The table below lists the mean nearest-neighbour distance, density and Young's modulus of 12 crystals of three elements, calculated with PET-OMAD-S+D3(BJ) in UPET.

```
crystal  structure  mean nearest-neighbour distance (Å)  density (g/cm³)  Young's modulus (GPa)
Mg5TeS4        R3m                                 2.45            2.649                   41.8
Al2SeS         R3m                                 2.37            3.140                   59.8
BaNa2S2      P-3m1                                 2.83            3.252                   54.0
TiSi3C4       P3m1                                 1.89            3.470                  279.7
Si5GeC6       P3m1                                 1.88            3.789                  405.0
Si7SnC8         Pm                                 1.88            3.956                  370.2
Si2SnC3       P3m1                                 1.91            4.901                  308.3
YSc2N3       P-3m1                                 2.27            5.148                  370.3
AlB2Sb3     C222_1                                 2.32            5.560                  121.8
BaAg2S2      P-3m1                                 2.67            6.320                   51.0
NaTaO3      P4/mbm                                 2.07            7.173                  269.6
WMoO4           Cm                                 2.01            8.498                  148.8
```

The Young's modulus is highest for Si5GeC6, where it reaches 405.0 GPa, and lowest for Mg5TeS4, where it comes to 41.8 GPa. In most cases, a crystal with a larger mean nearest-neighbour distance has a lower Young's modulus, though this should be read as a tendency rather than a strict rule. The tendency does not hold for YSc2N3 and TiSi3C4. With a larger mean nearest-neighbour distance (2.27 Å against 1.89 Å), YSc2N3 still has a higher Young's modulus (370.3 GPa against 279.7 GPa).